We calculated the effective hole mass and band gap for 8 sheets that contain bismuth and collected the results in the table below. The method was r2SCAN+rVV10, and the program was VASP 6.6.1.

| crystal | form | hole mass (mₑ) | band gap (eV) |
|---|---|---|---|
| BiSbTeSe2 | single layer | 0.480 | 1.1 |
| NbSn2BiO6 | single layer | 2.397 | 3.0 |
| Bi2Te3 | 3 layers | 0.446 | 0.8 |
| AgBiP2Se6 | 2 layers | 1.116 | 1.8 |
| ScGeBiTe4 | single layer | 0.393 | 1.0 |
| PbBi2Te4 | 2 layers | 0.408 | 0.9 |
| ScBiTe2S | single layer | 0.536 | 1.2 |
| SnBiSbTe4 | single layer | 0.185 | 0.9 |

Of all the crystals, NbSn2BiO6 had the largest band gap (3.0 eV), while Bi2Te3 had the smallest (0.8 eV). The band gap and the effective hole mass tended to move together. Crystals whose band gap was larger mostly had an effective hole mass that was larger. Not all crystals followed this. Compared with Bi2Te3, ScGeBiTe4 had a larger band gap, 1.0 eV against 0.8 eV, and still a smaller effective hole mass, 0.393 mₑ against 0.446 mₑ.